I calculated the density and volume per atom of 9 crystals that contain aluminium with SevenNet-l3i5, using SevenNet, and collected the results in the following table. No calculation was needed for the mean atomic mass, as it was obtained from the formula of each crystal.

```
crystal       structure  mean atomic mass (u)  density (g/cm³)  volume per atom (Å³)
Al4SbAsP2          Pmm2                    46              3.2                23.630
TiAl           I4_1/amd                    37              3.7                16.681
YAl8Cu4          I4/mmm                    43              4.7                15.323
Y2AlN3             Immm                    41              5.3                12.908
MgHfAl2O6          Imm2                    35              6.0                 9.731
AlInAg2O4          C2/m                    53              6.6                13.354
Nb6AlSn            Pm-3                    88              8.0                18.339
Al3Ni2Cu3Pd4       P3m1                    68              8.4                13.391
Al3Ga3Ni2Pt2         Pm                    80              8.7                15.282
```

- I found that a higher density usually went together with a higher mean atomic mass.
- The trend was broken by MgHfAl2O6 and Al4SbAsP2: although the density of MgHfAl2O6 (6.0 g/cm³) was higher than that of Al4SbAsP2 (3.2 g/cm³), its mean atomic mass (35 u) was lower than that of Al4SbAsP2 (46 u).
- The volume per atom explained why Al4SbAsP2 was less dense than MgHfAl2O6 despite its heavier atoms: it was 23.630 Å³ for Al4SbAsP2 against 9.731 Å³ for MgHfAl2O6.
- At the top end, the density of Al3Ga3Ni2Pt2 was 8.7 g/cm³. At the bottom end was Al4SbAsP2, with a density of 3.2 g/cm³.